The minimum optical phonon frequency, estimated Vickers hardness and volume per atom of crystals that contain arsenic from calculation

Here we turn to 13 crystals that contain arsenic. Their minimum optical phonon frequency, estimated Vickers hardness and volume per atom, as listed in the table, come from calculations with PET-MAD-S 1.6 performed in UPET.

| crystal | min. optical phonon at Γ (cm⁻¹) | estimated Vickers hardness (GPa) | volume per atom (Å³) |
|---|---|---|---|
| In5SbAsP3 (R3m) | 30.73 | 3.93 | 27.9 |
| In5As4P (R3m) | 30.97 | 3.72 | 27.9 |
| In2AsP (P3m1) | 40.62 | 4.18 | 27.0 |
| Al3In2AsP4 (R3m) | 43.66 | 5.64 | 23.0 |
| Al3GaSb3As (Cm) | 50.14 | 4.54 | 27.7 |
| AlGa2As2P (P3m1) | 59.06 | 6.41 | 22.0 |
| AlGa2Sb2As (Imm2) | 61.11 | 5.03 | 26.9 |
| Al4Sb2AsP (Pm) | 62.91 | 5.28 | 25.3 |
| GaAs (wurtzite) | 63.04 | 6.08 | 22.8 |
| Al2GaAs2N (P3m1) | 63.65 | 6.27 | 18.5 |
| AlGa2AsP2 (P3m1) | 66.07 | 6.84 | 21.2 |
| B5SbAsP3 (R3m) | 94.36 | 19.42 | 13.3 |
| Al3AsP2 (I-4m2) | 112.84 | 6.80 | 21.3 |

Crystals with a higher minimum optical phonon frequency tend to have a higher estimated Vickers hardness as well. A comparison of AlGa2Sb2As with Al3In2AsP4 runs the other way. With 61.11 cm⁻¹ against 43.66 cm⁻¹, the minimum optical phonon frequency of AlGa2Sb2As is higher, while its estimated Vickers hardness, 5.03 GPa against 5.64 GPa, is lower. Taken together, the 4 crystals that contain indium reach a mean minimum optical phonon frequency of 36.49 cm⁻¹. For the remaining crystals the mean is 70.35 cm⁻¹. At the upper end of the minimum optical phonon frequency values stands Al3AsP2 with 112.84 cm⁻¹. The lower end is held by In5SbAsP3, with 30.73 cm⁻¹.